## Results: outward shift of the neighbours, maximum gap near the Fermi level and defect formation energy of point defects in crystals that contain indium

Calculated values of outward shift of the neighbours, maximum gap near the Fermi level and defect formation energy are given for 9 point defects in crystals that contain indium. All calculations were carried out in VASP at the PBEsol level.

\begin{tabular}{lrrrrr}
\hline
crystal & crystal structure & defect & mean outward shift of neighbours (Å) & max. gap near the Fermi level (eV) & defect formation energy (eV) \\
\hline
Al4GaInN6 & Cm & In-on-Al antisite (site 2 of 4), cell of 36 atoms & 0.2 & 2.3 & 3.4 \\
GaInO3 & P6\_3/mmc & Ga vacancy, cell of 29 atoms & 0.1 & 1.4 & 9.7 \\
Sc3InN4 & R-3m & In vacancy, cell of 31 atoms & 0.1 & 0.9 & 4.9 \\
Al2GaInN4 & Cm & N-on-Ga antisite, cell of 32 atoms & 0.1 & 0.6 & 6.4 \\
AlInSbP & Pmm2 & Al-on-In antisite, cell of 32 atoms & -0.1 & 0.3 & -0.4 \\
GaInP2 & P3m1 & Ga-on-In antisite, cell of 36 atoms & -0.1 & 0.6 & -0.5 \\
GaInN2 & R3m & Ga-on-In antisite, cell of 28 atoms & -0.2 & 0.3 & -1.4 \\
Zn2InCuSe4 & I-42m & In vacancy, cell of 31 atoms & -0.2 & 0.4 & 3.0 \\
AlGaInAs3 & Imm2 & Ga vacancy, cell of 29 atoms & -0.3 & 0.5 & 3.4 \\
\hline
\end{tabular}

When the crystals are compared in pairs, the one with the larger outward shift of the neighbours usually also has the larger maximum gap near the Fermi level. This does not hold for the Al-on-In antisite in AlInSbP compared with the Ga vacancy in AlGaInAs3. With a larger outward shift of the neighbours, -0.1 Å versus -0.3 Å, the Al-on-In antisite in AlInSbP nonetheless has a smaller maximum gap near the Fermi level, 0.3 eV versus 0.5 eV.

All defects are taken as neutral. Their energies are given for exchange of atoms with the pure elements.